Density, product of resistivity and mean free path, basal-plane Drude plasma energy and volume per atom across a set of crystals of space group P4/mmm

For 6 crystals of space group P4/mmm, we calculated the density, product of resistivity and mean free path, basal-plane Drude plasma energy and volume per atom with RPBE, running VASP. Here is what came out.

| crystal | density (g/cm³) | resistivity × mean free path (×10⁻¹⁶ Ω m²) | basal-plane Drude plasma energy (eV) | volume per atom (Å³) |
|---|---|---|---|---|
| HfNbC2 | 10.20 | 10.277 | 5.700 | 12.025 |
| AuPt | 19.07 | 8.354 | 6.774 | 17.067 |
| HfTiC2 | 8.90 | 25.711 | 3.453 | 11.675 |
| ZrHfC2 | 9.38 | 31.821 | 3.114 | 13.004 |
| Al2RhIr | 10.47 | 19.539 | 4.458 | 13.835 |
| TiAl | 3.75 | 9.107 | 4.944 | 16.586 |

On the whole, the basal-plane Drude plasma energy goes down as the product of resistivity and mean free path goes up, although some crystals may not fit the trend. The trend does not hold for HfNbC2 compared with TiAl. With 10.277 ×10⁻¹⁶ Ω m² against 9.107 ×10⁻¹⁶ Ω m², HfNbC2 has the larger product of resistivity and mean free path, but its basal-plane Drude plasma energy of 5.700 eV is higher than that of TiAl, which is 4.944 eV. The 3 crystals that contain carbon have a mean basal-plane Drude plasma energy of 4.089 eV, compared with 5.392 eV for the rest. The basal-plane Drude plasma energy ranges from 3.114 eV for ZrHfC2 up to 6.774 eV for AuPt.